The table below gives calculated band gaps for 8 crystals of space group R-3m, obtained with MS2 as implemented in GPAW 26.7.0. The crystal structures had been relaxed beforehand with PBEsol, not with the method used for these calculations. Unlike the other columns, the mean atomic mass comes straight from the composition and involves no calculation of the crystal.

| crystal | mean atomic mass (u) | band gap (eV) |
|---|---|---|
| SiGe | 50.4 | 0.7 |
| CoNiSi4 | 38.3 | 0.0 |
| NaIF2 | 47.0 | 3.0 |
| Sr2NCl | 56.2 | 2.1 |
| NiO | 37.3 | 2.2 |
| NaBrF2 | 35.2 | 3.2 |
| NaClF2 | 24.1 | 3.6 |
| Ba2P | 101.9 | 0.0 |

Along NaClF2 3.6 eV, NaBrF2 3.2 eV, NaIF2 3.0 eV, where one element is swapped for its heavier group neighbour at each step, the band gap falls steadily. There is a broad tendency for a larger band gap to go with a lower mean atomic mass. The trend does not hold for Sr2NCl and CoNiSi4. Although Sr2NCl has the larger band gap of the two (2.1 eV versus 0.0 eV), its mean atomic mass of 56.2 u is higher than that of CoNiSi4 (38.3 u). The 3 crystals that contain sodium have a mean band gap of 3.3 eV. For the remaining entries the mean is 1.0 eV.